What follows is a table of 10 films that contain gallium. For each, the electron affinity, ionisation energy and band gap come from calculations with PBE, carried out in CP2K 2026.2. These calculations start from structures that had already been relaxed, using r2SCAN rather than the method applied here.

| crystal | crystal structure | film | electron affinity (eV) | ionisation energy (eV) | band gap (eV) |
|---|---|---|---|---|---|
| YGaIn2N4(010) | Cm | 5.4 Å | 3.86 | 4.41 | 0.6 |
| Al4GaAs5(010) | Cm | 8.0 Å | 4.15 | 5.34 | 1.2 |
| GaIn2Sb2As(11-20) | P3m1 | 4.4 Å | 3.71 | 4.91 | 1.2 |
| GaCuS2(110) | I-42d | 11.3 Å | 3.99 | 5.33 | 1.3 |
| Ga2InAs3(010) | Cmc2_1 | 3.5 Å | 3.57 | 5.24 | 1.7 |
| AlGa2As3(100) | Imm2 | 4.0 Å | 3.65 | 5.41 | 1.8 |
| GaIn4P5(11-20) | R3m | 4.1 Å | 3.60 | 5.50 | 1.9 |
| AgGaS2(110) | I-42d | 6.1 Å | 3.96 | 5.99 | 2.0 |
| LuGaO3(11-20) | R3c | 5.4 Å | 3.63 | 6.33 | 2.7 |
| Li3Al2GaO6(010) | C2/m | 12.8 Å | 2.53 | 6.03 | 3.5 |

The band gap ranges from 0.6 eV for YGaIn2N4(010) up to 3.5 eV for Li3Al2GaO6(010). The band gap and the ionisation energy are broadly linked, in that crystals with a larger band gap mostly show a higher ionisation energy. The tendency does not hold everywhere. Compared with Al4GaAs5(010), Ga2InAs3(010) has a larger band gap (1.7 eV against 1.2 eV) but a lower ionisation energy (5.24 eV against 5.34 eV). If we separate the 4 crystals that contain indium from the rest, the mean band gap comes to 1.3 eV for that group and 2.1 eV for the others.